Gap between filled and empty levels and outward shift of the neighbours of selenium vacancies in crystals that contain selenium

Calculations with PBE in VASP gave the gap between filled and empty levels and outward shift of the neighbours listed here for 8 selenium vacancies in crystals that contain selenium.

| crystal | crystal structure | defect | gap between filled and empty levels (eV) | mean outward shift of neighbours (Å) |
|---|---|---|---|---|
| Hg2SeS | P3m1 | Se vacancy, −0.75% biaxial strain in the (0001) plane, cell of 35 atoms | 0.000 | 0.5 |
| Mg4ZnSe5 | I4/m | Se vacancy (next to 4 Mg and 2 Zn), cell of 29 atoms | 0.022 | 0.3 |
| Y2Se3 | – | Se vacancy (6-fold site), sheet, cell of 34 atoms | 0.803 | 0.0 |
| Li2Se | Immm | Se vacancy, +0.5% biaxial strain in the (110) plane, cell of 23 atoms | 1.095 | 0.0 |
| BiSbTe2Se | – | Se vacancy (next to 2 Bi and 4 Sb), sheet, cell of 19 atoms | 0.249 | -0.1 |
| ZnSe | I-4m2 | Se vacancy, −1% biaxial strain in the (001) plane, cell of 31 atoms | 1.614 | -0.1 |
| Zn5Se4S | R3m | Se vacancy (site 1 of 4), cell of 29 atoms | 1.312 | -0.2 |
| CdSe | wurtzite | Se vacancy, cell of 35 atoms | 1.096 | -0.3 |

Crystals with a larger outward shift of the neighbours mostly have a smaller gap between filled and empty levels. The Se vacancy in Li2Se and the Se vacancy in BiSbTe2Se go against this tendency. The outward shift of the neighbours of the Se vacancy in Li2Se is larger (0.0 Å against -0.1 Å), yet its gap between filled and empty levels is larger: 1.095 eV against 0.249 eV. Of all entries, the Se vacancy in Hg2SeS has the largest outward shift of the neighbours (0.5 Å) and the Se vacancy in CdSe the smallest (-0.3 Å).